For each of 15 point defects in crystals that contain zinc, the change in volume per atom and maximum gap near the Fermi level given in the table were obtained from PBE calculations carried out with GPAW.

| crystal | crystal structure | defect | change in volume (%) | max. gap near the Fermi level (eV) |
|---|---|---|---|---|
| ZnCdTe2 | P3m1 | 25% Mn, +2% biaxial strain in the (0001) plane | 0.11 | 0.618 |
| MnZn5Se6 | Pmm2 | Te-doped, cell of 24 atoms | 1.81 | 0.274 |
| Zn6Te5S | Cm | Ga-doped, cell of 36 atoms | 1.12 | 0.446 |
| ZnTe | I-4m2 | 6.25% Cl, +1.2% biaxial strain in the (001) plane | -0.01 | 0.883 |
| Zn2Cd4Te3Se3 | Cm | 8.33% Al | -0.22 | 0.478 |
| Zn2TeSe | R3m | In-doped, cell of 28 atoms | 3.08 | 0.463 |
| ZnGa2Te4 | I-4 | In-doped, cell of 35 atoms | 1.21 | 1.024 |
| ZnCd3Se4 | P-43m | Au-doped, cell of 32 atoms | 0.76 | 0.310 |
| Zn3CdS4 | P3m1 | Br-doped, cell of 32 atoms | 2.54 | 1.473 |
| ZnSe | wurtzite | 8.33% Al, +2% biaxial strain in the (0001) plane | 0.52 | 1.061 |
| ZnS | P6_3mc | Au-doped, cell of 32 atoms | 0.89 | 1.489 |
| ZnCdSeS | P3m1 | In-doped, cell of 32 atoms | 1.04 | 0.741 |
| Zn5SeS4 | R3m | Au-doped, cell of 30 atoms | 0.87 | 1.252 |
| Ba4MgZnAs4 | I222 | 25% Cs | 3.75 | 1.074 |
| Zn2TeS | R3m | Se-doped, cell of 28 atoms | 0.98 | 0.346 |

No clear relation between maximum gap near the Fermi level and change in volume per atom is apparent in this table. The largest change in volume per atom in the table belongs to Ba4MgZnAs4 with 25% Cs, with 3.75 %. At the other end of the range lies Zn2Cd4Te3Se3 with 8.33% Al, with -0.22 %. Although ZnSe with 8.33% Al and Ba4MgZnAs4 with 25% Cs are close in maximum gap near the Fermi level, at 1.061 eV and 1.074 eV, their change in volume per atom differs markedly, being 0.52 % and 3.75 % respectively.